Using r2SCAN in VASP, I worked out the formation energy, density and mean nearest-neighbour distance for 13 crystals that contain oxygen, and these calculated values make up the table below.

| crystal | structure | formation energy (eV/atom) | density (g/cm³) | mean nearest-neighbour distance (Å) |
|---|---|---|---|---|
| Hf3SnO8 | P2/m | -3.3930 | 8.8 | 2.07 |
| Sr2HfPbO6 | Pmm2 | -2.7778 | 7.5 | 2.19 |
| SrNb2PbO6 | Fm-3m | -2.6861 | 7.2 | 2.19 |
| Ba2LaNbCu2O8 | P4/mmm | -2.6420 | 6.7 | 2.15 |
| La2ZrPbO6 | P4/mmm | -2.6068 | 7.2 | 2.27 |
| Ti2SnPb3O9 | Pm | -2.2512 | 8.3 | 2.03 |
| NbRuO4 | Pmn2_1 | -2.1145 | 6.3 | 1.93 |
| LaGeNO2 | Pmma | -2.0603 | 7.4 | 2.05 |
| Mg2ZnHgO4 | P4/mmm | -1.7410 | 7.0 | 2.23 |
| MgCdSn2O4 | Pm | -1.6198 | 5.5 | 2.07 |
| Cs2CdSeSO6 | R-3m | -1.5604 | 4.8 | 1.97 |
| SnO2 | Cc | -1.4194 | 3.7 | 1.94 |
| Na4SrCO | P-6m2 | 0.0459 | 2.4 | 2.40 |

The formation energy is highest for Na4SrCO, at 0.0459 eV/atom, and lowest for Hf3SnO8, at -3.3930 eV/atom. The data suggest that the formation energy tends to decrease as the density increases, even if not every crystal follows this.

LaGeNO2 goes against this. Its density is higher than that of Ba2LaNbCu2O8 (7.4 g/cm³ against 6.7 g/cm³), yet its formation energy is higher (-2.0603 eV/atom against -2.6420 eV/atom). Another case that does not fit is Ti2SnPb3O9 against SrNb2PbO6. Although Ti2SnPb3O9 has the higher density, at 8.3 g/cm³ rather than 7.2 g/cm³, its formation energy of -2.2512 eV/atom is higher than the -2.6861 eV/atom calculated for SrNb2PbO6. The 4 crystals that contain lead have a mean formation energy of -2.5805 eV/atom, whereas the others have a mean of -1.8338 eV/atom.